### Crystals of three elements: calculated density and volume per atom

For 9 crystals of three elements, the table shows the density and volume per atom. These were obtained from PET-OMat-S calculations in UPET. The mean atomic mass in the table was not calculated. It is taken from the formula.

| crystal | density (g/cm³) | volume per atom (Å³) | mean atomic mass (u) |
|---|---|---|---|
| Hf4ZnSn (C2/m) | 11.86 | 20.953 | 149.68 |
| Ir4Si3Ge (Pm) | 12.87 | 14.935 | 115.72 |
| PtIr3Si4 (P4mm) | 12.87 | 14.254 | 110.51 |
| KNdTe2 (R-3m) | 4.76 | 38.270 | 109.63 |
| YCd2Si2 (P-3m1) | 5.46 | 22.490 | 73.98 |
| Co2NiRh (P4/mmm) | 9.87 | 11.753 | 69.87 |
| Ga4As3P (P-43m) | 4.81 | 23.057 | 66.83 |
| GaBAs2 (P3m1) | 5.14 | 18.605 | 57.59 |
| Ga4InP5 (I-4m2) | 4.16 | 21.916 | 54.86 |

Compare KNdTe2 with Ga4As3P. Their values of density are close, at 4.76 g/cm³ and 4.81 g/cm³. Their values of mean atomic mass are not: 109.63 u and 66.83 u. Crystals with a higher density mostly have a higher mean atomic mass as well. There are exceptions. Compare Co2NiRh with KNdTe2. The density is higher for Co2NiRh (9.87 g/cm³) than for KNdTe2 (4.76 g/cm³). Still, the mean atomic mass of Co2NiRh is lower, at 69.87 u against 109.63 u. KNdTe2 has the heavier atoms, yet it is the less dense of the two. The reason is the volume per atom, 38.270 Å³ for KNdTe2 and 11.753 Å³ for Co2NiRh. The extra room more than makes up for the extra mass.